**Results for crystals of two elements: bulk modulus and shear modulus**

The table lists the bulk modulus and shear modulus of 11 crystals of two elements, calculated with PET-OMat-S in UPET. The mean atomic mass is not a result of the calculations. It follows directly from the chemical formula.

```
crystal   structure  bulk modulus (GPa)  mean atomic mass (u)  shear modulus (GPa)
CuSn4          Ccce                44.8                   108                15.05
InP         WC type                62.2                    73                18.36
InTe      rock salt                47.5                   121                18.72
Mg3Al    Cu3Au type                35.3                    25                19.98
Hg6Mo         Fm-3m                75.3                   186                26.65
Pt2B           Pnnm               225.7                   134                51.76
Cu3Ru          Pmmm               166.0                    73                53.89
HfO2       P4_2/nmc               177.1                    70                55.30
FeW3          Fm-3m               241.2                   152                80.74
Ni2Mo3         C2/m               230.7                    81                88.42
Pt4Ru          Immm               248.9                   176                90.25
```

As a tendency, a higher shear modulus goes with a higher bulk modulus. A few crystals may depart from it. The trend does not hold for Mg3Al and InP. Although Mg3Al has the higher shear modulus, 19.98 GPa compared with 18.36 GPa, its bulk modulus of 35.3 GPa is lower than that of InP, 62.2 GPa. The highest shear modulus belongs to Pt4Ru, at 90.25 GPa. The lowest shear modulus belongs to CuSn4, at 15.05 GPa.